The following values of elastic constant C44, volume per atom and elastic constant C33 were calculated for 14 crystals that contain calcium with PET-MAD-S 1.6+D3(BJ), using UPET.

| crystal | structure | C44 (GPa) | volume per atom (Å³) | C33 (GPa) |
|---|---|---|---|---|
| Cs4RbCa2As3 | I4/mmm | 10.1 | 37.9 | 40 |
| CsRb4Ca2As3 | I4/mmm | 11.8 | 35.8 | 41 |
| Ca4CI4 | I4/mmm | 29.6 | 28.8 | 63 |
| Ca2BrCl3 | P3m1 | 5.8 | 28.6 | 20 |
| CaIn2Se4 | I-4 | 11.4 | 28.6 | 17 |
| SrCaI2F2 | R-3m | 2.9 | 27.4 | 25 |
| SrCa2SbN | P4/mmm | 40.2 | 24.1 | 126 |
| CaZrS3 | R32 | 34.8 | 23.5 | 110 |
| BaCaNCl | R3m | 30.9 | 22.6 | 102 |
| SrCa2AsN | P4/mmm | 38.0 | 22.6 | 137 |
| BaSrCa2N2Cl2 | R3m | 36.8 | 21.6 | 107 |
| CaAlPO | P6_3mc | 52.0 | 17.2 | 128 |
| Rb2CaZnF6 | P4/mmm | 26.1 | 15.6 | 132 |
| CaPbF4 | R-3m | 34.4 | 15.3 | 123 |

- The elastic constant C44 is mostly higher where the elastic constant C33 is higher, though not in every case.
- The tendency does not hold for Rb2CaZnF6 and BaSrCa2N2Cl2. Although Rb2CaZnF6 has the higher elastic constant C33, 132 GPa compared with 107 GPa, its elastic constant C44 of 26.1 GPa is lower than the 36.8 GPa of BaSrCa2N2Cl2.
- The elastic constant C44 ranges from 2.9 GPa for SrCaI2F2 to 52.0 GPa for CaAlPO.
- The 4 crystals that contain nitrogen have a mean elastic constant C44 of 36.5 GPa, the others one of 21.9 GPa.